**Calculated lattice parameter a and density for crystals of space group Pm-3n**

For 17 crystals of space group Pm-3n, the lattice parameter a and density were calculated with SevenNet-l3i5 using SevenNet 0.13.0, and the results are collected in the table. Unlike the other columns, the mean atomic mass did not come from the calculations. It followed directly from the formula.

```
crystal	mean atomic mass (u)	a (Å)	density (g/cm³)
Ta3Si	142.7	5.109	14.215
V3As	56.9	4.734	7.128
Ta3Sn	165.4	5.327	14.538
Ta3Sb	166.2	5.303	14.802
Nb3Rh	95.4	5.188	9.075
VGe3	67.2	5.092	6.763
Nb3Al	76.4	5.212	7.169
Cr3Ga	56.4	4.596	7.721
Nb3Sb	100.1	5.312	8.872
Ga3Au	101.5	5.304	9.038
Cr3Ge	57.2	4.588	7.863
Ti3Pt	84.7	5.044	8.764
Ti3Sb	66.3	5.219	6.199
Mo3Ge	90.1	4.968	9.761
V3Ge	56.4	4.766	6.916
MgO	20.2	5.642	2.236
Cr3Rh	64.7	4.636	8.631
```

- The density ranged from 2.236 g/cm³ for MgO to 14.802 g/cm³ for Ta3Sb, so these two crystals had the lowest and the highest density in the set.
- The density and the mean atomic mass mostly rose together: crystals with a higher density generally showed a higher mean atomic mass.
- Against this tendency, Cr3Ga had a higher density than Ti3Sb (7.721 g/cm³ against 6.199 g/cm³) but a mean atomic mass that was lower (56.4 u against 66.3 u).
- Since density is mean atomic mass over volume per atom, the larger volume per atom of Ti3Sb (17.77 Å³, compared with 12.14 Å³ for Cr3Ga) made it the less dense of the two despite its heavier atoms.